Band gap and lattice parameter c of crystals of space group I-42d that contain sulfur: calculated values

The table lists the band gap and lattice parameter c of 11 crystals of space group I-42d that contain sulfur, as calculated with PBE in GPAW.

```
crystal  band gap (eV)    c (Å)
LiAlS2             3.6  10.2761
NaS2               1.9  11.9392
CuBS2              1.7   9.0773
YCuS2              1.4  12.1370
AuBS2              1.3   9.0121
ZnBi2S4            1.3   8.3120
ScCuS2             1.2  11.4164
CdBi2S4            1.0   8.2647
CuBiS2             0.2  11.5514
CrS2               0.0   9.7484
CuInS2             0.0  11.2378
```

In this set, the lattice parameter c and the band gap appear to be unrelated.